**Computed density and volume per atom for crystals of four elements**

This table covers 16 crystals of four elements. Its columns give the density and volume per atom, computed with PBE using SIESTA. The mean atomic mass is the exception among the columns. It follows from the formula alone. Keep in mind that PBE tends to overestimate volumes a little. That makes the densities slightly too low. Whether all of these crystals can be made is a separate question. Calculations like these do not answer it. Some of the crystals exist only on paper.

```json
[
  {"crystal": "Ti2Pt2SiGe", "structure": "P-4m2", "mean atomic mass (u)": 97.77, "density (g/cm³)": 9.2, "volume per atom (Å³)": 17.587},
  {"crystal": "HfTiNbN3", "structure": "P3m1", "mean atomic mass (u)": 60.21, "density (g/cm³)": 9.2, "volume per atom (Å³)": 10.819},
  {"crystal": "K2AuWF6", "structure": "Fm-3m", "mean atomic mass (u)": 57.30, "density (g/cm³)": 3.9, "volume per atom (Å³)": 24.163},
  {"crystal": "HfTi2GeO8", "structure": "P422", "mean atomic mass (u)": 39.57, "density (g/cm³)": 6.4, "volume per atom (Å³)": 10.273},
  {"crystal": "HfTi2CN2", "structure": "P3m1", "mean atomic mass (u)": 52.37, "density (g/cm³)": 8.2, "volume per atom (Å³)": 10.655},
  {"crystal": "Al2Ga3BiAs4", "structure": "R3m", "mean atomic mass (u)": 77.18, "density (g/cm³)": 5.0, "volume per atom (Å³)": 25.886},
  {"crystal": "TiNbAl4Ni2", "structure": "Pmm2", "mean atomic mass (u)": 45.76, "density (g/cm³)": 5.2, "volume per atom (Å³)": 14.675},
  {"crystal": "LaRe2SiC", "structure": "Cmcm", "mean atomic mass (u)": 110.29, "density (g/cm³)": 11.0, "volume per atom (Å³)": 16.664},
  {"crystal": "BaCaHf2O6", "structure": "P4/mmm", "mean atomic mass (u)": 63.04, "density (g/cm³)": 7.3, "volume per atom (Å³)": 14.365},
  {"crystal": "Cs2GaBSe6", "structure": "P2_1", "mean atomic mass (u)": 82.02, "density (g/cm³)": 4.1, "volume per atom (Å³)": 33.292},
  {"crystal": "Na2Bi2SO3", "structure": "Imm2", "mean atomic mass (u)": 68.00, "density (g/cm³)": 5.4, "volume per atom (Å³)": 20.991},
  {"crystal": "YScAl2O6", "structure": "I-42m", "mean atomic mass (u)": 28.38, "density (g/cm³)": 4.7, "volume per atom (Å³)": 10.005},
  {"crystal": "Ca2TiRuO6", "structure": "P4/mmm", "mean atomic mass (u)": 32.51, "density (g/cm³)": 4.6, "volume per atom (Å³)": 11.801},
  {"crystal": "Ca2VFeO6", "structure": "P4/mmm", "mean atomic mass (u)": 28.29, "density (g/cm³)": 4.3, "volume per atom (Å³)": 10.919},
  {"crystal": "Sr2CaMoO6", "structure": "I4/m", "mean atomic mass (u)": 40.73, "density (g/cm³)": 4.8, "volume per atom (Å³)": 14.140},
  {"crystal": "TaWSi2Ge2", "structure": "Cm", "mean atomic mass (u)": 94.37, "density (g/cm³)": 10.3, "volume per atom (Å³)": 15.177}
]
```

In the table, Cs2GaBSe6 has the largest volume per atom. That value is 33.292 Å³. At the other end sits YScAl2O6, with 10.005 Å³. Now compare the mean atomic mass with the volume per atom. Crystals whose mean atomic mass is higher mostly have a larger volume per atom too. This is a tendency, not a strict rule.

Compare LaRe2SiC with Al2Ga3BiAs4. The mean atomic mass is 110.29 u for LaRe2SiC and 77.18 u for Al2Ga3BiAs4. The volume per atom is 16.664 Å³ for LaRe2SiC and 25.886 Å³ for Al2Ga3BiAs4. So here the trend breaks, since the volume per atom of LaRe2SiC is smaller. Group the crystals. The 4 that contain hafnium have a mean volume per atom of 11.528 Å³. The remaining ones have a mean of 17.942 Å³.